**Crystals of three elements, with calculated mean nearest-neighbour distance and density**

The table below lists mean nearest-neighbour distance and density for 11 crystals of three elements, calculated with PET-OMat-S in UPET 0.3.1. Mean atomic masses follow from the formulas alone and are not part of the computed results.

| crystal | structure | mean nearest-neighbour distance (Å) | mean atomic mass (u) | density (g/cm³) |
|---|---|---|---|---|
| Mg4SiGe | P4/mmm | 2.76 | 32.99 | 2.5 |
| NiAgRu2 | P4/mmm | 2.62 | 92.18 | 11.0 |
| CeAg2Si2 | I4/mmm | 2.61 | 82.41 | 7.1 |
| Al4Co3Rh | Im-3m | 2.51 | 48.45 | 6.6 |
| LiVS2 | P-3m1 | 2.43 | 30.50 | 3.4 |
| Mn2CrSi | Heusler | 2.43 | 47.49 | 7.1 |
| Hf3AlN | Cmcm | 2.37 | 115.29 | 11.4 |
| Mg3ZnO4 | P4/mmm | 2.13 | 25.29 | 4.3 |
| TiGe3O8 | Immm | 1.91 | 32.81 | 5.4 |
| MgBe3O4 | I-42m | 1.71 | 14.42 | 2.9 |
| AlB3N4 | P6_3mc | 1.62 | 14.43 | 3.4 |

In general, the mean atomic mass is higher where the mean nearest-neighbour distance is larger. Against the tendency, Mg4SiGe shows a larger mean nearest-neighbour distance than Hf3AlN (2.76 Å against 2.37 Å) together with a lower mean atomic mass (32.99 u against 115.29 u).